This table lists the change in volume per atom, substitution energy, distance to the site's neighbours and gap between filled and empty levels of 7 point defects in crystals that contain niobium, calculated with PBEsol in the unnamed plane-wave code.

\begin{tabular}{lrrrrrr}
\hline
crystal & crystal structure & defect & change in volume (\%) & substitution energy (eV) & mean distance to neighbours (Å) & gap between filled and empty levels (eV) \\
\hline
NbInO4 & P2/c & Ga-doped, cell of 24 atoms & -3.073 & -0.28 & 2.037 & 3.214 \\
TaNbO5 & Pm & N-doped, cell of 28 atoms & 0.004 & 5.29 & 1.980 & 0.567 \\
KNbO3 & Amm2 & Zr-doped, cell of 40 atoms & 1.343 & 0.38 & 2.087 & 0.000 \\
NbP & I4\_1md & Sn-doped, cell of 36 atoms & 1.724 & 3.30 & 2.672 & 0.000 \\
K2NbSbO6 & Pmm2 & Sr-doped, cell of 40 atoms & 1.986 & -3.05 & 2.769 & 0.000 \\
ScNbO4 & P2/c & Ca-doped, cell of 24 atoms & 3.122 & 3.85 & 2.283 & 0.000 \\
LiNbO3 & R3c & Ca-doped, cell of 40 atoms & 3.138 & -0.94 & 2.356 & 0.000 \\
\hline
\end{tabular}

In most cases, the crystals with a larger gap between filled and empty levels show a smaller change in volume per atom. The change in volume per atom ranges from -3.073 % for Ga-doped NbInO4 up to 3.138 % for Ca-doped LiNbO3.